Below are minimum optical phonon frequency, density and maximum zone-centre phonon frequency without LO shift for 8 crystals of three elements. Every value is a calculated result. The calculations used PBEsol and were run in VASP.

| crystal | min. optical phonon at Γ (cm⁻¹) | density (g/cm³) | max. phonon at Γ, no LO shift (cm⁻¹) |
|---|---|---|---|
| CdHg2Te3 (P3m1) | 19.19 | 7.19 | 147.3 |
| ScAlN2 (P4/nmm) | 164.81 | 4.19 | 772.9 |
| TiMoC2 (P-6m2) | 287.19 | 5.96 | 709.3 |
| ZrTa3C4 (Pmmm) | 92.63 | 12.49 | 674.4 |
| HfVO4 (P-4m2) | -153.39 | 8.16 | 700.3 |
| B2CS (R3m) | 276.40 | 3.05 | 1031.2 |
| GaIn3P4 (I-43m) | 35.13 | 5.79 | 301.8 |
| Si3SnO8 (Fmm2) | -127.32 | 2.28 | 1190.2 |

Of all crystals in the table, ZrTa3C4 has the highest density, with 12.49 g/cm³. Si3SnO8 has the lowest, with 2.28 g/cm³. Crystals with a higher maximum zone-centre phonon frequency without LO shift mostly have a lower density. Compare ZrTa3C4 with CdHg2Te3. The maximum zone-centre phonon frequency without LO shift is 674.4 cm⁻¹ for ZrTa3C4 and 147.3 cm⁻¹ for CdHg2Te3, so it is higher for ZrTa3C4. The density is 12.49 g/cm³ for ZrTa3C4 and 7.19 g/cm³ for CdHg2Te3, which is higher for ZrTa3C4. In the phonon table, a negative frequency is the convention for an imaginary one. Any imaginary frequency indicates that this form of the structure is unstable.